The table below gives the defect formation energy, outward shift of the neighbours, density of states near the Fermi level and maximum shift of a host atom of 11 point defects in crystals that contain zirconium, calculated with PBEsol in VASP.

```
crystal   crystal structure                                       defect  defect formation energy (eV)  mean outward shift of neighbours (Å)  DOS within 0.4 eV of the Fermi level (states/eV per atom)  max. shift of a host atom (Å)
Zr2Ti3N5               C2/m          Ti-on-Zr antisite, cell of 30 atoms                          0.02                                 -0.06                                                      0.410                            0.1
ZrHfC2               P4/mmm          Zr-on-Hf antisite, cell of 32 atoms                          0.19                                  0.01                                                      0.150                            0.0
ZrTa2C3               P-3m1    C vacancy (site 3 of 4), cell of 35 atoms                          0.92                                  0.08                                                      0.296                            0.1
ZrC               rock salt                  C vacancy, cell of 31 atoms                          1.14                                  0.08                                                      0.226                            0.1
Zr2Fe                I4/mcm                 Fe vacancy, cell of 23 atoms                          1.75                                  0.02                                                      1.181                            0.0
ZrHf                   R-3m                 Zr vacancy, cell of 31 atoms                          2.18                                 -0.01                                                      1.406                            0.0
ZrNi2           cubic Laves                 Ni vacancy, cell of 23 atoms                          2.57                                 -0.03                                                      1.079                            0.0
ZrTaB4               P6/mmm                 Ta vacancy, cell of 23 atoms                          2.83                                 -0.04                                                      0.130                            0.0
Zr4CN3                Pm-3m                  N vacancy, cell of 31 atoms                          3.63                                  0.09                                                      0.301                            0.1
ZrTi3Si8               C222  Ti vacancy (14-fold site), cell of 35 atoms                          4.26                                 -0.01                                                      0.410                            0.1
ZrCuSiP              P4/nmm                 Zr vacancy, cell of 31 atoms                          4.83                                 -0.04                                                      0.261                            0.1
```

In this table there is no clear relation between maximum shift of a host atom and density of states near the Fermi level. The mean density of states near the Fermi level is 0.243 states/eV per atom for the 4 crystals that contain carbon and 0.697 states/eV per atom for all the others. The density of states near the Fermi level runs from 0.130 states/eV per atom for the Ta vacancy in ZrTaB4 up to 1.406 states/eV per atom for the Zr vacancy in ZrHf. All defects here are neutral. Their energies refer to atoms exchanged with the pure elements.